Calculated with PBEsol in VASP 6.6.1, the density and volume per atom of 10 crystals that contain molybdenum are collected in the table below. Unlike the other columns, the mean atomic mass comes directly from the formula.

```
crystal	structure	density (g/cm³)	mean atomic mass (u)	volume per atom (Å³)
MoTe2	P2_1/m	7.9	117.05	24.7
MoSe	rock salt	8.5	87.46	17.1
MgMo	R-3m	6.0	60.13	16.8
MoSi2	C2/m	5.6	50.71	15.0
PdMo	WC type	11.4	101.19	14.7
NiPdIrWMo	Cm	14.9	127.42	14.2
MoS	NiAs type	7.5	64.00	14.2
MoP	WC type	7.4	63.46	14.2
NaLaMnMoO6	Cm	6.1	40.88	11.1
Mo2H	C2/m	9.7	64.30	11.0
```

Of all entries, NiPdIrWMo has the highest density, at 14.9 g/cm³, and MoSi2 the lowest, at 5.6 g/cm³. The table shows a tendency for a higher mean atomic mass to go along with a higher density.

One exception is MoTe2: its mean atomic mass is higher than that of Mo2H (117.05 u against 64.30 u), yet its density is lower (7.9 g/cm³ against 9.7 g/cm³). Density is the mean atomic mass divided by the volume per atom. For MoTe2, a volume per atom of 24.7 Å³ against 11.0 Å³ for Mo2H more than offsets its heavier atoms, which is why MoTe2 is the less dense crystal.